For 10 crystals of space group P4/nmm that contain arsenic we have calculated the formation energy, lattice parameter a, elastic constant C44 and Poisson's ratio with PET-OMat-S, and the runs were done in UPET. The results are tabulated below.

```
crystal    formation energy (eV/atom)   a (Å)  C44 (GPa)  Poisson's ratio
KMgAs                           −0.68  4.5884         13             0.22
NbSiAs                          −0.59  3.5139         84             0.24
NaMgAs                          −0.63  4.4257         15             0.25
NaZnAs                          −0.41  4.2026         20             0.25
ThAs2                           −1.04  4.0974         24             0.32
LaZn2AlAs                       −0.47  4.5747         28             0.35
LaZn2GaAs                       −0.51  4.5588         30             0.35
SrAg2As2                        −0.44  4.4678         18             0.37
Co2As                           −0.12  3.5726         18             0.37
NiIrAs                          −0.07  3.6222         43             0.39
```

The highest formation energy in the table belongs to NiIrAs (−0.07 eV/atom), and the lowest to ThAs2 (−1.04 eV/atom). On the whole, crystals with a higher Poisson's ratio also have a higher formation energy. The tendency is not without exceptions. It does not hold for ThAs2 against NbSiAs: Poisson's ratio 0.32 against 0.24, but formation energy −1.04 eV/atom against −0.59 eV/atom, so the formation energy of ThAs2 is lower.